Each row of the table is one of 9 films with (11-20) faces, and the columns give the minimum direct gap, electron affinity and ionisation energy. These values were obtained by calculation with HSE06@PBE in GPAW. Before these calculations, the crystal structures had been relaxed with a different method, PBEsol.

<table>
<tr><th>crystal</th><th>crystal structure</th><th>film</th><th>minimum direct gap (eV)</th><th>electron affinity (eV)</th><th>ionisation energy (eV)</th></tr>
<tr><td>KSr2AsI2(11-20)</td><td>P-6m2</td><td>4.5 Å</td><td>1.85</td><td>2.10</td><td>3.9</td></tr>
<tr><td>NaSnN(11-20)</td><td>P6_3mc</td><td>8.3 Å</td><td>1.20</td><td>2.74</td><td>3.9</td></tr>
<tr><td>MgTe(11-20)</td><td>wurtzite</td><td>16.0 Å</td><td>3.39</td><td>2.94</td><td>6.3</td></tr>
<tr><td>SiGe(11-20)</td><td>P3m1</td><td>5.9 Å, H-capped</td><td>2.14</td><td>2.96</td><td>5.1</td></tr>
<tr><td>AgHF2(11-20)</td><td>R-3m</td><td>5.5 Å</td><td>4.05</td><td>3.47</td><td>7.5</td></tr>
<tr><td>B2CS(11-20)</td><td>R3m</td><td>8.7 Å</td><td>1.93</td><td>3.71</td><td>5.2</td></tr>
<tr><td>AlGa2As2P(11-20)</td><td>P3m1</td><td>7.9 Å</td><td>2.15</td><td>3.88</td><td>5.6</td></tr>
<tr><td>Al2InP3(11-20)</td><td>P3m1</td><td>7.9 Å</td><td>2.31</td><td>3.96</td><td>6.0</td></tr>
<tr><td>Al2AsP(11-20)</td><td>R3m</td><td>5.9 Å</td><td>0.96</td><td>4.91</td><td>5.9</td></tr>
</table>

In this table, ionisation energy and minimum direct gap tend to move in the same direction, with a higher ionisation energy in most cases pairing with a larger minimum direct gap. Al2AsP(11-20) and SiGe(11-20) run against this tendency. Al2AsP(11-20) has the higher ionisation energy of the two (5.9 eV and 5.1 eV), while its minimum direct gap is smaller (0.96 eV and 2.14 eV). The 3 crystals that contain arsenic have a mean minimum direct gap of 1.65 eV. For the others the mean is 2.50 eV.